### Crystals that contain sulfur compared by mean nearest-neighbour distance and density

Given: the mean nearest-neighbour distance and density of 9 crystals that contain sulfur, as calculated with SevenNet-0 in SevenNet.

| crystal | structure | mean nearest-neighbour distance (Å) | density (g/cm³) |
|---|---|---|---|
| Ca2SeS | P-4m2 | 2.787 | 2.32 |
| MnBiS2Cl | C2/m | 2.590 | 5.28 |
| Nb2GeS | Imm2 | 2.573 | 7.14 |
| Nd2SO2 | P-3m1 | 2.503 | 6.22 |
| ErAgSO | I-4m2 | 2.484 | 7.54 |
| Li2MgSnSe2S2 | Pc | 2.471 | 3.20 |
| ZnHgS2 | P3m1 | 2.419 | 5.83 |
| Cr2CuS4 | C2/m | 2.310 | 4.61 |
| CuS | P4_2/mmc | 2.286 | 4.37 |

In this table, density and mean nearest-neighbour distance show no clear relation. Of these, ErAgSO has the highest density (7.54 g/cm³) and Ca2SeS the lowest density (2.32 g/cm³).